Here we report the surface energy and mean nearest-neighbour distance for 14 films with (100) faces, all calculated with CHGNet 0.3.0 using the chgnet package.

<table>
<tr><th>crystal</th><th>crystal structure</th><th>film</th><th>surface energy (J/m²)</th><th>mean nearest-neighbour distance (Å)</th></tr>
<tr><td>SnPb4Te4Se(100)</td><td>Imm2</td><td>9.1 Å</td><td>0.1</td><td>2.98</td></tr>
<tr><td>Zn4CdSe5(100)</td><td>I-4m2</td><td>4.0 Å</td><td>0.2</td><td>2.42</td></tr>
<tr><td>Ti4O5(100)</td><td>I4/m</td><td>6.6 Å</td><td>0.5</td><td>1.97</td></tr>
<tr><td>BaLaGaO4(100)</td><td>I4mm</td><td>4.0 Å</td><td>0.6</td><td>2.16</td></tr>
<tr><td>PtGe2(100)</td><td>Pnnm</td><td>14.6 Å</td><td>0.8</td><td>2.49</td></tr>
<tr><td>Mn2AlAs(100)</td><td>P2_1</td><td>14.1 Å</td><td>0.8</td><td>2.39</td></tr>
<tr><td>CoNiIrSi6(100)</td><td>Imm2</td><td>3.8 Å</td><td>0.9</td><td>2.30</td></tr>
<tr><td>VPd3(100)</td><td>I4/mmm</td><td>3.8 Å</td><td>1.0</td><td>2.53</td></tr>
<tr><td>FeNi(100)</td><td>C2/m</td><td>12.3 Å</td><td>1.1</td><td>2.49</td></tr>
<tr><td>RuP2(100)</td><td>Pnnm</td><td>5.1 Å</td><td>1.2</td><td>2.21</td></tr>
<tr><td>MnP(100)</td><td>Pnma</td><td>10.3 Å</td><td>1.2</td><td>2.27</td></tr>
<tr><td>Sc3CoC4(100)</td><td>Immm</td><td>3.4 Å</td><td>1.3</td><td>1.79</td></tr>
<tr><td>TiSi(100)</td><td>Pnma</td><td>12.9 Å</td><td>1.6</td><td>2.45</td></tr>
<tr><td>MnFe6(100)</td><td>C2/m</td><td>10.1 Å</td><td>1.6</td><td>2.40</td></tr>
</table>

Knowing the surface energy of a crystal here tells little about its mean nearest-neighbour distance.